**Effective electron mass and mean nearest-neighbour distance of crystals that contain sulfur**

Calculated values (PBE+D3(BJ), GPAW 26.7.0) of the effective electron mass and mean nearest-neighbour distance for 10 crystals that contain sulfur follow.

| crystal | electron mass (mₑ) | mean nearest-neighbour distance (Å) |
|---|---|---|
| Ge3SnS8 (I-42m) | 0.208 | 2.268 |
| Sb2AsPS6 (Cm) | 0.592 | 2.338 |
| Se8S (P1) | 0.125 | 2.384 |
| Pt2SnS6 (P-31m) | 0.731 | 2.418 |
| Ga6Se5S (Cm) | 0.121 | 2.443 |
| Ga6Te2Se3S (P321) | 0.110 | 2.466 |
| GaTlS2 (P-6m2) | 0.091 | 2.485 |
| Ga3InSe3S (P3m1) | 0.119 | 2.489 |
| In8Se5S3 (P3m1) | 0.091 | 2.608 |
| In4TeSe2S (Cm) | 0.085 | 2.638 |

Of all entries, In4TeSe2S has the largest mean nearest-neighbour distance, at 2.638 Å, and Ge3SnS8 the smallest, at 2.268 Å. On the whole, as effective electron mass rises, mean nearest-neighbour distance falls, with some departures. Pt2SnS6 and Ge3SnS8 do not fit. The effective electron mass is larger for Pt2SnS6 (0.731 mₑ against 0.208 mₑ), while the mean nearest-neighbour distance of Pt2SnS6 is larger (2.418 Å against 2.268 Å).